Computed distance to the site's neighbours and change in volume per atom for a set of niobium-doped crystals

Using PET-OMAD-S as implemented in UPET, we computed the distance to the site's neighbours and change in volume per atom of 15 niobium-doped crystals, and the table shows them side by side.

| crystal | crystal structure | defect | mean distance to neighbours (Å) | change in volume (%) |
|---|---|---|---|---|
| Ge | diamond | Nb-doped, cell of 32 atoms | 2.518 | 1.05 |
| VCoSi | I-4m2 | Nb-doped, −1% biaxial strain in the (001) plane, cell of 24 atoms | 2.366 | 0.92 |
| ReW2O9 | Cmmm | Nb-doped, cell of 24 atoms | 1.973 | 0.76 |
| ZrHf2TiN4 | P2/m | Nb-doped, cell of 32 atoms | 2.257 | 0.61 |
| Ti5Si3 | P6_3/mcm | Nb-doped, cell of 32 atoms | 2.618 | 0.55 |
| TiW2 | CdI2 type | Nb-doped, cell of 27 atoms | 2.745 | 0.41 |
| TiTaMo4 | Amm2 | Nb-doped, cell of 36 atoms | 2.922 | 0.36 |
| ZrTi3Si4 | Pm | Nb-doped, cell of 32 atoms | 2.632 | 0.23 |
| Ti6Al16Ir7 | Fm-3m | Nb-doped, cell of 29 atoms | 3.015 | 0.02 |
| TaWSi4 | Cmmm | Nb-doped, cell of 36 atoms | 2.643 | 0.01 |
| Ta2O5 | Cmmm | Nb-doped, cell of 28 atoms | 1.995 | 0.01 |
| Ba2TaSnO6 | P4/mmm | Nb-doped, cell of 40 atoms | 2.058 | −0.42 |
| HfTa4C5 | R-3m | Nb-doped, cell of 40 atoms | 2.258 | −0.47 |
| ZrTa4C5 | R-3m | Nb-doped, cell of 40 atoms | 2.266 | −0.64 |
| GeSn2C | R3m | Nb-doped, cell of 28 atoms | 2.145 | −1.45 |

- There is no obvious trend linking distance to the site's neighbours to change in volume per atom among these crystals.
- With distances to the site's neighbours of 2.257 Å and 2.258 Å, Nb-doped ZrHf2TiN4 and Nb-doped HfTa4C5 are almost level in distance to the site's neighbours, but not in change in volume per atom, where they reach 0.61 % and −0.47 %.
- Averaged over the 3 crystals that contain oxygen, the distance to the site's neighbours comes to 2.009 Å. For the others it is 2.532 Å.